The following table holds calculated minimum direct gap, volume per atom and density for 10 crystals that contain indium. The calculations used r2SCAN0 and were run in VASP. Unlike the other columns, the mean atomic mass is taken from the formula, not from the calculations. The calculations say nothing about whether each of these crystals can be made. Some of them have so far existed only on paper.

```
crystal            minimum direct gap (eV)  volume per atom (Å³)  mean atomic mass (u)  density (g/cm³)
AlInSbAs (P3m1)                        1.5                  28.3                 84.62            4.965
Mg2GaIn3O8 (R-3m)                      4.9                  12.0                 42.20            5.859
ScInS2 (R-3m)                          3.0                  22.7                 55.97            4.090
InCdSbS (R3m)                          1.2                  29.9                 95.26            5.288
InCuSe2 (I-42d)                        1.8                  24.4                 84.08            5.718
InAs (wurtzite)                        1.5                  27.8                 94.87            5.665
InCdPS (R3m)                           2.5                  25.2                 72.57            4.775
InP (zinc blende)                      2.5                  25.3                 72.90            4.791
InCdAsS (R3m)                          1.9                  26.6                 83.55            5.219
AlInAsP (P3m1)                         2.7                  23.8                 61.92            4.319
```

A larger minimum direct gap is, for the most part, accompanied by a lower mean atomic mass. The largest minimum direct gap in the table belongs to Mg2GaIn3O8, the smallest minimum direct gap to InCdSbS. The series InCdPS 2.5 eV, InCdAsS 1.9 eV, InCdSbS 1.2 eV replaces one element by the next one down its group, and each replacement lowers the minimum direct gap.